The following table holds the density, formation energy and volume per atom of 17 crystals of space group P-62m. All values come from calculations with SevenNet-0 in SevenNet.

```
crystal	density (g/cm³)	formation energy (eV/atom)	volume per atom (Å³)
ThAlRh	9.6	-0.94	20.779
ZrNiSn	8.2	-0.60	18.045
Au6Si2B	13.2	0.23	17.465
TiMoSi	6.3	-0.75	15.159
Zr6FeTe2	7.4	-0.55	21.418
ScCdSn	6.5	-0.39	23.536
TiGaNi	7.0	-0.59	13.961
Li5Mg	0.8	-0.02	19.930
TiCoSi	5.7	-0.84	12.986
Mn2P	6.7	-0.54	11.617
ThFePb	12.3	-0.11	22.313
LiCuSi	3.9	-0.14	13.837
Zr2P	6.3	-1.04	18.878
NbN	7.5	-0.88	11.763
CoNiMo2P2	8.4	-0.64	12.233
ThNa2F6	5.3	-3.53	13.619
Fe6Ge2B	8.1	-0.24	11.173
```

The density does not follow the formation energy in any clear way across these crystals. Among the crystals, Au6Si2B reaches the highest density with 13.2 g/cm³, while Li5Mg shows the lowest density with 0.8 g/cm³.